## Films that contain tellurium: surface energy and mean nearest-neighbour distance

For 12 films that contain tellurium the table gives surface energy and mean nearest-neighbour distance. The numbers were calculated with SevenNet-0+D3(BJ), run in SevenNet.

| crystal | crystal structure | film | surface energy (J/m²) | mean nearest-neighbour distance (Å) |
|---|---|---|---|---|
| FeTeSe(100) | Pmn2_1 | 3.7 Å | 0.887 | 2.363 |
| Zn5Te2Se2S(11-20) | R3m | 8.1 Å | 0.459 | 2.438 |
| ReTeS(001) | F-43m | 5.1 Å | 0.639 | 2.460 |
| RhAsTe(001) | P2_13 | 12.3 Å | 1.051 | 2.489 |
| ZnCdTeSe(11-20) | R3m | 8.8 Å | 0.422 | 2.527 |
| Zn6Te5Se(100) | C2 | 12.7 Å | 0.417 | 2.548 |
| GaCuTe2(110) | I-42d | 6.4 Å | 0.470 | 2.563 |
| ZnTe(10-10) | wurtzite | 14.8 Å | 0.408 | 2.607 |
| ZnHg2Te2Se(100) | I-4m2 | 6.7 Å | 0.331 | 2.641 |
| LaTeF(100) | P4/nmm | 4.3 Å | 0.591 | 2.692 |
| MgHgTe2(11-20) | R3m | 6.9 Å | 0.388 | 2.768 |
| CdTe(10-10) | wurtzite | 12.1 Å | 0.312 | 2.788 |

The highest surface energy belongs to RhAsTe(001), at 1.051 J/m², and the lowest surface energy to CdTe(10-10), at 0.312 J/m². On the whole, the crystals with a higher surface energy are the ones with a smaller mean nearest-neighbour distance. Take LaTeF(100) and Zn6Te5Se(100): the surface energy is higher for LaTeF(100) (0.591 J/m² against 0.417 J/m²), but the mean nearest-neighbour distance is larger (2.692 Å against 2.548 Å). RhAsTe(001) and Zn5Te2Se2S(11-20) break the trend too: RhAsTe(001) has the higher surface energy, 1.051 J/m² against 0.459 J/m², yet its mean nearest-neighbour distance is larger, 2.489 Å against 2.438 Å. Split the table: the 5 crystals that contain zinc average 0.407 J/m² in surface energy, the remaining ones 0.620 J/m².